### Table of calculated in-plane Young's modulus, electron affinity, minimum direct gap and mean nearest-neighbour distance: single layers

This table gives calculated values, not measured ones: the in-plane Young's modulus, electron affinity, minimum direct gap and mean nearest-neighbour distance of 13 single layers, obtained with PBEsol in the unnamed code.

```
crystal	in-plane Young's modulus (N/m)	electron affinity (eV)	minimum direct gap (eV)	mean nearest-neighbour distance (Å)
AlN	112.05	2.439	3.674	1.798
SnPbO2	26.14	2.170	2.434	2.209
Ga2SeS	77.15	3.807	2.329	2.363
TiGeO3	116.36	3.942	2.072	1.916
PtSe2	68.52	4.340	1.553	2.498
WTe2	95.59	3.539	1.207	2.711
Ge2BrN	70.23	4.269	1.046	2.160
Pb2BrN	41.37	4.773	1.036	2.445
Sc2Te3	66.25	4.818	0.996	2.850
Sb2Te3	58.69	4.275	0.942	3.010
Hf2SeS3	77.18	5.196	0.804	2.547
ZnGa2Se4	98.75	4.306	0.668	2.410
RhSbS4	75.12	5.507	0.532	2.407
```

The electron affinity ranges from 2.170 eV for SnPbO2 to 5.507 eV for RhSbS4. A larger electron affinity tends to go with a smaller minimum direct gap in this table. Sc2Te3 departs from this tendency: its electron affinity is larger than that of ZnGa2Se4 (4.818 eV against 4.306 eV), yet its minimum direct gap is larger (0.996 eV against 0.668 eV). Among the 3 crystals that contain sulfur, the mean electron affinity is 4.837 eV, against 3.887 eV for all other entries.